### Table of volume per atom and density of states near the Fermi level for crystals that contain copper

Listed here are volume per atom and density of states near the Fermi level for 9 crystals that contain copper. The values were obtained from calculations with PBE in VASP.

| crystal | volume per atom (Å³) | DOS within 0.2 eV of the Fermi level (states/eV per atom) |
|---|---|---|
| CuAg3Sn4 (P-3m1) | 22.7 | 0.383 |
| CrCuWS4 (P2/m) | 19.3 | 0.326 |
| NiCuSb2 (P-3m1) | 18.8 | 0.392 |
| Al3CuRh (P-3m1) | 15.4 | 0.268 |
| Cu2As (P4/nmm) | 14.5 | 0.358 |
| Zn7Cu3 (C2) | 13.7 | 0.248 |
| Cu2Pt (I4/mmm) | 13.2 | 0.382 |
| Zn2AlCu3 (P4/mmm) | 13.1 | 0.236 |
| CoCu (R-3m) | 11.4 | 0.935 |

Of the listed crystals, CoCu has the highest density of states near the Fermi level, at 0.935 states/eV per atom, and Zn2AlCu3 the lowest, at 0.236 states/eV per atom. Across the table, the density of states near the Fermi level shows no clear dependence on the volume per atom.